# Crystals that contain boron: density of states near the Fermi level and maximum atomic spin moment

Below are the density of states near the Fermi level and maximum atomic spin moment of 14 crystals that contain boron. Each value comes from a PBEsol calculation carried out in FLEUR MaX-R8.1. The geometries were taken from an earlier relaxation with PBE, a method different from the one used here.

\begin{tabular}{lrr}
\hline
crystal & DOS within 0.2 eV of the Fermi level (states/eV per atom) & max. spin moment of an atom (μB) \\
\hline
FeB (Pnma) & 0.800 & 1.25 \\
Hf4Cr2BN (P-3m1) & 0.869 & 2.40 \\
FeNi3B2 (Fmm2) & 0.810 & 1.83 \\
FeB (Cmcm) & 0.780 & 1.43 \\
FeCoB2 (Pmn2\_1) & 0.612 & 1.22 \\
CrB2 (P6/mmm) & 0.765 & 0.95 \\
Mn4AlGaB4 (C2/m) & 0.584 & 0.42 \\
AlFe2B2 (Cmmm) & 0.431 & 1.33 \\
CoPd3B2 (Fmm2) & 0.629 & 1.16 \\
FeCoB (Fmmm) & 0.781 & 1.91 \\
Co3NiB2 (Fmm2) & 1.214 & 0.89 \\
Fe3CoB4 (Imm2) & 0.591 & 1.58 \\
Zr2CrB2 (P4/mbm) & 0.725 & 0.94 \\
CoPdB (Fmmm) & 0.909 & 1.10 \\
\hline
\end{tabular}

In this table, the density of states near the Fermi level and the maximum atomic spin moment show no clear relation to each other. At 2.40 μB, the maximum atomic spin moment of Hf4Cr2BN is the largest in the table. At the other end stands Mn4AlGaB4, whose maximum atomic spin moment of 0.42 μB is the smallest.